Calculations with PySCF 2.15.1 at the PBEsol level yielded the work function and surface energy reported below for 10 films with (110) faces.

| crystal | crystal structure | film | work function (eV) | surface energy (J/m²) |
|---|---|---|---|---|
| CsLaSi4(110) | C222_1 | 6.7 Å | 2.189 | 0.20 |
| Sn(110) | I4_1/amd | 10.3 Å | 4.305 | 0.61 |
| InAu(110) | P4/mmm | 13.0 Å | 4.396 | 0.44 |
| InAgAu(110) | half-Heusler | 11.3 Å | 4.447 | 0.78 |
| Cu(110) | fcc | 6.3 Å | 4.535 | 1.83 |
| HfOs(110) | CsCl type | 11.4 Å | 4.736 | 2.99 |
| Si(110) | I4_1/amd | 21.9 Å | 4.866 | 1.35 |
| WMo(110) | CsCl type | 11.1 Å | 4.910 | 3.47 |
| W(110) | bcc | 6.7 Å | 5.054 | 3.76 |
| IrRuSiGe(110) | P4mm | 8.2 Å | 5.130 | 1.45 |

The work function is largest for IrRuSiGe(110) (5.130 eV) and smallest for CsLaSi4(110) (2.189 eV). In general, a higher surface energy goes along with a larger work function in this set. This trend does not hold for every pair, however. Of Cu(110) and Si(110), Cu(110) has the higher surface energy (1.83 J/m² against 1.35 J/m²), yet its work function (4.535 eV) is smaller than that of Si(110) (4.866 eV).